The table lists the longitudinal speed of sound, effective hole mass, refractive index and static permittivity of 6 crystals that contain phosphorus, calculated with PBEsol in the unnamed plane-wave code.

```json
[
  {"crystal": "AgPN2", "structure": "I-42d", "longitudinal speed of sound (km/s)": 7.0, "hole mass (mₑ)": 1.291, "long-wavelength refractive index": 2.492, "static relative permittivity": 12},
  {"crystal": "Ga2BP3", "structure": "Cmc2_1", "longitudinal speed of sound (km/s)": 7.1, "hole mass (mₑ)": 0.295, "long-wavelength refractive index": 3.313, "static relative permittivity": 12},
  {"crystal": "Al5GaAs3P3", "structure": "P3m1", "longitudinal speed of sound (km/s)": 6.4, "hole mass (mₑ)": 0.287, "long-wavelength refractive index": 3.058, "static relative permittivity": 11},
  {"crystal": "AlB5As2P4", "structure": "Cm", "longitudinal speed of sound (km/s)": 8.9, "hole mass (mₑ)": 0.251, "long-wavelength refractive index": 3.198, "static relative permittivity": 11},
  {"crystal": "Cd2SiGeP4", "structure": "I-4", "longitudinal speed of sound (km/s)": 5.5, "hole mass (mₑ)": 0.234, "long-wavelength refractive index": 3.451, "static relative permittivity": 14},
  {"crystal": "Al3Ga3As4P2", "structure": "P1", "longitudinal speed of sound (km/s)": 5.7, "hole mass (mₑ)": 0.202, "long-wavelength refractive index": 3.265, "static relative permittivity": 13}
]
```

At the two ends of the longitudinal speed of sound range are AlB5As2P4, with 8.9 km/s, and Cd2SiGeP4, with 5.5 km/s. Crystals with a higher longitudinal speed of sound mostly have a lower static permittivity. The tendency does not hold for Ga2BP3 and Al5GaAs3P3. With a longitudinal speed of sound of 7.1 km/s against 6.4 km/s, Ga2BP3 still has a static permittivity of 12, which is higher than the 11 of Al5GaAs3P3.